Calculated values of electron affinity and mean nearest-neighbour distance are reported here for 8 sheets that contain zinc. All calculations used PBE as implemented in the unnamed plane-wave code.

| crystal | electron affinity (eV) | mean nearest-neighbour distance (Å) |
|---|---|---|
| ZnGe2O3 | 2.829 | 2.053 |
| ZnSn2O3 | 2.895 | 2.136 |
| ZnPb2O3 | 2.179 | 2.181 |
| ZnAu2SiS4 | 3.594 | 2.236 |
| ZnCl2 | 3.419 | 2.489 |
| MgZnCl4 | 3.469 | 2.499 |
| MgMnZn2Cl8 | 4.249 | 2.502 |
| MnZnCl4 | 4.481 | 2.505 |

Of all entries, MnZnCl4 shows the largest electron affinity (4.481 eV) and ZnPb2O3 the smallest (2.179 eV). Mean nearest-neighbour distance and electron affinity tend to move together here. Crystals with a larger mean nearest-neighbour distance mostly show a larger electron affinity. The tendency does not hold for ZnPb2O3 compared with ZnGe2O3. With mean nearest-neighbour distance values of 2.181 Å and 2.053 Å, their electron affinities are 2.179 eV and 2.829 eV, so the electron affinity of ZnPb2O3 is smaller. The mean nearest-neighbour distance of ZnCl2 (2.489 Å) is close to that of MnZnCl4 (2.505 Å), while their electron affinities are 3.419 eV and 4.481 eV.